Here we have 11 crystals that contain scandium, and for each one the mean nearest-neighbour distance and longitudinal speed of sound were calculated with SevenNet-0, using SevenNet 0.13.0.

```
crystal,mean nearest-neighbour distance (Å),longitudinal speed of sound (km/s)
MgSc4ZnO8 (F-43m),2.07,7.6
Sc9In2SnB3 (P-3m1),2.53,4.7
ScGaO3 (R32),2.02,7.7
ScInO3 (R3c),2.10,6.6
Sc3AlN4 (P4/mmm),2.13,9.6
Y3Sc2GaN6 (Cm),2.25,7.1
Sc3C2I (P-3m1),2.43,6.2
ScAlGaInS6 (Cm),2.39,4.9
ScInN2 (P3m1),2.13,6.1
Sc6InBiN8 (C2/m),2.24,7.5
YScP2O8 (I-4m2),1.67,7.5
```

Looking across the table, a higher longitudinal speed of sound tends to come with a smaller mean nearest-neighbour distance. Compare Sc3AlN4 with YScP2O8. The longitudinal speed of sound is higher for Sc3AlN4 (9.6 km/s against 7.5 km/s), but the mean nearest-neighbour distance of Sc3AlN4 is larger (2.13 Å against 1.67 Å). Likewise, if you compare Y3Sc2GaN6 with ScInN2, you find that the longitudinal speed of sound of Y3Sc2GaN6 is higher, at 7.1 km/s versus 6.1 km/s, but the mean nearest-neighbour distance of Y3Sc2GaN6 (2.25 Å) is larger than that of ScInN2 (2.13 Å). Of all the crystals here, the mean nearest-neighbour distance is largest for Sc9In2SnB3 (2.53 Å) and smallest for YScP2O8 (1.67 Å).